The table covers 12 crystals of space group R3m. Its columns give the bulk modulus, elastic constant C13, shear modulus and elastic constant C33, as calculated with PBEsol in the unnamed code.

| crystal | bulk modulus (GPa) | C13 (GPa) | shear modulus (GPa) | C33 (GPa) |
|---|---|---|---|---|
| MgCd4Te3Se2 | 43.58 | 30.51 | 14 | 71 |
| Li4Ag2PbBi | 46.24 | 19.60 | 19 | 100 |
| Al2BiP | 57.78 | 31.29 | 29 | 118 |
| ZnSe | 64.87 | 38.01 | 28 | 122 |
| Al3GaCd4As4S4 | 66.01 | 40.82 | 28 | 124 |
| Si3Ge2Sn3 | 61.92 | 30.14 | 37 | 129 |
| Al3GaInP5 | 81.63 | 44.11 | 43 | 161 |
| HfTiC | 142.70 | 72.64 | 82 | 231 |
| VMoC2 | 233.91 | 203.86 | 47 | 312 |
| InBPN | 136.07 | 64.45 | 76 | 344 |
| VWPC | 242.62 | 185.14 | 112 | 399 |
| SiGe4SnN8 | 231.00 | 94.20 | 162 | 496 |

Crystals with a higher shear modulus mostly have a higher elastic constant C33 as well. Compare Al2BiP and Al3GaCd4As4S4. The shear modulus is 29 GPa for Al2BiP and 28 GPa for Al3GaCd4As4S4. The elastic constant C33 is 118 GPa for Al2BiP and 124 GPa for Al3GaCd4As4S4. So Al2BiP has the higher shear modulus but the lower elastic constant C33. Averaged over the 3 crystals that contain carbon, the elastic constant C33 is 314 GPa. Averaged over the others, it is 185 GPa.